**Computed work function and density of states near the Fermi level for films that contain tantalum**

Below are the work function and density of states near the Fermi level of 11 films that contain tantalum. All values come from calculations with PBEsol in Quantum ESPRESSO 7.5. The crystal structures had been relaxed with PBE before these calculations.

```
crystal,crystal structure,film,work function (eV),DOS within 0.2 eV of the Fermi level (states/eV per atom)
TaB(001),rock salt,9.2 Å,4.89,0.21
TiTaNbC3(110),I4mm,8.9 Å,3.84,0.26
Ta3CN2(010),Amm2,18.5 Å,4.52,0.35
TaN(10-10),–,"8 Å, Ta at the surface",4.38,0.38
TaNb2N3(10-10),–,"8 Å, Ta at the surface",4.05,0.47
TaW2N3(10-10),–,"8 Å, Ta at the surface",4.33,0.67
TaSi2(0001),P6_222,11.0 Å,4.28,0.74
Ta3W2N5(10-10),–,"8 Å, W at the surface",4.60,0.75
TaNbAsP(010),Imm2,5.1 Å,4.52,0.99
TaMo(100),Cmmm,9.7 Å,3.97,1.28
TaV4(110),–,"8 Å, V at the surface",4.29,1.45
```

The work function ranges from 3.84 eV for TiTaNbC3(110) to 4.89 eV for TaB(001). No clear link between the work function and the density of states near the Fermi level appears among these crystals. TaW2N3(10-10) and TaV4(110) have nearly the same work function (4.33 eV and 4.29 eV) but clearly different densities of states near the Fermi level: 0.67 states/eV per atom and 1.45 states/eV per atom.